## Band gaps for a set of crystals of space group P4/mmm that contain oxygen

For 9 crystals of space group P4/mmm that contain oxygen, the table gives the band gaps as obtained from HSE06@PBE calculations carried out with GPAW. Before these calculations, the structures were relaxed with a different method, PBE. The column with the mean atomic mass is taken from the formula of each crystal rather than computed.

```
crystal	band gap (eV)	mean atomic mass (u)
BaHf2SnO6	4.3	70.9
CaSn2PbO6	2.9	58.1
Rb2TaNbO6	3.3	54.1
KNaTa2O6	4.0	52.0
LuYGa2O6	4.7	49.9
Ca2InAgO4	2.6	45.9
SrLi2TaNbO7	3.5	40.6
Na6IBrO2	3.4	37.7
SrZrAl2O6	3.6	32.9
```

The largest band gap in the table belongs to LuYGa2O6 (4.7 eV), the smallest to Ca2InAgO4 (2.6 eV). No clear trend links the band gap to the mean atomic mass among the entries listed.

We should keep in mind that such calculations do not show whether every one of these crystals can be made. Some are known only on paper.